This entry collects outward shift of the neighbours, defect formation energy, maximum shift of a host atom and density of states near the Fermi level for 13 germanium vacancies. None of the values is measured: I calculated all of them in the unnamed plane-wave code with PBE.

| crystal | crystal structure | defect | mean outward shift of neighbours (Å) | defect formation energy (eV) | max. shift of a host atom (Å) | DOS within 0.4 eV of the Fermi level (states/eV per atom) |
|---|---|---|---|---|---|---|
| Ta3Ge | Pm-3n | Ge vacancy, cell of 31 atoms | 0.0 | 3.714 | 0.022 | 1.01 |
| ScFeGe | P-62m | Ge vacancy (next to 6 Fe and 3 Sc), cell of 26 atoms | −0.1 | 2.287 | 0.442 | 0.88 |
| Ti2SiGe | P2/m | Ge vacancy, cell of 23 atoms | 0.0 | 1.780 | 0.227 | 0.75 |
| Ge3Pb | P-4m2 | Ge vacancy (next to 4 Ge), cell of 31 atoms | −0.6 | 1.459 | 0.627 | 0.36 |
| W2MoSi4Ge2 | Imm2 | Ge vacancy, cell of 26 atoms | 0.0 | 1.996 | 0.168 | 0.36 |
| WMoSi2Ge2 | Cmmm | Ge vacancy, cell of 35 atoms | −0.1 | 1.475 | 0.258 | 0.32 |
| NiPtSiGe | Pm | Ge vacancy (8-fold site), cell of 31 atoms | −0.1 | 1.178 | 0.215 | 0.32 |
| SiGe2Pb | P3m1 | Ge vacancy (next to 1 Pb and 3 Si), cell of 31 atoms | −0.5 | 0.486 | 2.124 | 0.31 |
| W2Si3Ge | Amm2 | Ge vacancy, cell of 35 atoms | −0.1 | 1.527 | 0.206 | 0.29 |
| Ge5Sn3 | Amm2 | Ge vacancy (site 3 of 4), cell of 31 atoms | −0.4 | 1.535 | 0.526 | 0.28 |
| GeC | Imm2 | Ge vacancy (site 2 of 3), cell of 29 atoms | 0.3 | 0.638 | 0.267 | 0.27 |
| Ge | R-3 | Ge vacancy (site 1 of 2), cell of 31 atoms | 0.0 | 1.222 | 0.735 | 0.25 |
| SiGe4Sn3 | P3m1 | Ge vacancy (site 3 of 4), cell of 31 atoms | −0.3 | 1.385 | 0.608 | 0.22 |

Where one crystal has a higher defect formation energy than another, its density of states near the Fermi level is usually higher too. The density of states near the Fermi level of the Ge vacancy in SiGe4Sn3 is lower than that of the Ge vacancy in SiGe2Pb (0.22 states/eV per atom against 0.31 states/eV per atom), even though the Ge vacancy in SiGe4Sn3 has the higher defect formation energy (1.385 eV against 0.486 eV). The Ge vacancy in Ge5Sn3 and the Ge vacancy in NiPtSiGe depart from the tendency as well. Although the Ge vacancy in Ge5Sn3 has the higher defect formation energy of the two (1.535 eV versus 1.178 eV), its density of states near the Fermi level (0.28 states/eV per atom) is lower than that of the Ge vacancy in NiPtSiGe (0.32 states/eV per atom). Of the crystals listed, the Ge vacancy in Ta3Ge has the highest density of states near the Fermi level, 1.01 states/eV per atom, and the Ge vacancy in SiGe4Sn3 the lowest, 0.22 states/eV per atom.

All defects here are neutral. Their energies refer to atoms exchanged with the pure elements.